# Comparing crystals of space group I4_1/amd that contain nitrogen by mean nearest-neighbour distance and lattice parameter c

For 6 crystals of space group I4_1/amd that contain nitrogen, we calculated the mean nearest-neighbour distance and lattice parameter c with r2SCAN, using the unnamed plane-wave code, and gathered the results in the table.

\begin{tabular}{lrr}
\hline
crystal & mean nearest-neighbour distance (Å) & c (Å) \\
\hline
HfCdN2 & 2.216 & 9.953 \\
Sc2N & 2.234 & 9.656 \\
MgHfN2 & 2.197 & 9.143 \\
Ti2N & 2.046 & 8.854 \\
TiNbN2 & 2.129 & 8.652 \\
TiTaN2 & 2.140 & 8.641 \\
\hline
\end{tabular}

Look down the table and a trend appears: crystals whose mean nearest-neighbour distance is larger usually have a lattice parameter c that is larger. Compare TiTaN2 with Ti2N. TiTaN2 has a larger mean nearest-neighbour distance, 2.140 Å against 2.046 Å, and still its lattice parameter c, at 8.641 Å, is smaller than that of Ti2N, at 8.854 Å. Of all the crystals here, HfCdN2 has the largest lattice parameter c (9.953 Å) and TiTaN2 the smallest (8.641 Å). On average, the lattice parameter c is 8.716 Å for the 3 crystals that contain titanium and 9.584 Å for the others.